Point defects in crystals that contain aluminium compared by distance to the site's neighbours, maximum gap near the Fermi level and change in volume per atom

For 8 point defects in crystals that contain aluminium, the distance to the site's neighbours, maximum gap near the Fermi level and change in volume per atom were calculated with r2SCAN, using the unnamed code, and the results are collected in the following table.

| crystal | crystal structure | defect | mean distance to neighbours (Å) | max. gap near the Fermi level (eV) | change in volume (%) |
|---|---|---|---|---|---|
| ScAl3C3 | P6_3/mmc | Pb-doped, cell of 56 atoms | 2.235 | 0.66 | 1.6 |
| Al3In4Sb7 | Cm | Ge-doped, cell of 42 atoms | 2.613 | 0.74 | −1.0 |
| GaAlP2 | R3m | As-doped, cell of 28 atoms | 2.418 | 0.93 | 0.9 |
| AlAgTe2 | I-42d | Bi-doped, cell of 32 atoms | 2.797 | 1.00 | 0.6 |
| GaAl3As4 | Amm2 | Si-doped, cell of 64 atoms | 2.400 | 1.40 | −0.1 |
| AlAgO2 | P6_3/mmc | Au-doped, cell of 32 atoms | 2.070 | 1.56 | 0.2 |
| AlP | wurtzite | 6.25% Te | 2.675 | 2.19 | 2.1 |
| AlAgS2 | P3m1 | 5.56% Se | 2.490 | 2.22 | 1.0 |

The table offers no clear connection between the maximum gap near the Fermi level of a crystal and its change in volume per atom. At the extremes of the table are AlP with 6.25% Te, whose change in volume per atom of 2.1 % is the largest change in volume per atom listed, and Ge-doped Al3In4Sb7, whose change in volume per atom of −1.0 % is the smallest change in volume per atom.